The densities of states near the Fermi level in this table rest on calculations with LDA in GPAW 26.7.0 and cover 6 crystals that contain titanium. The calculations use crystal structures relaxed beforehand with another method, PBEsol. Unlike the other columns, the mean atomic mass follows directly from the formula, not from the calculations.

```
crystal     structure  mean atomic mass (u)  DOS within 0.2 eV of the Fermi level (states/eV per atom)
ZrTi2TaSi4       Pmm2                    60                                                      0.537
Ti2CS        P6_3/mmc                    35                                                      0.240
TiNbSi4          Amm2                    42                                                      0.419
TiPt        CsCl type                   121                                                      1.403
TiPd2IrSi4         Pm                    71                                                      0.288
ZrTiSi4          Amm2                    42                                                      0.233
```

The table shows a tendency for the density of states near the Fermi level to be higher when the mean atomic mass is higher. Against the trend, the density of states near the Fermi level of TiPd2IrSi4 is lower than that of ZrTi2TaSi4, 0.288 states/eV per atom against 0.537 states/eV per atom, although its mean atomic mass is higher, 71 u against 60 u.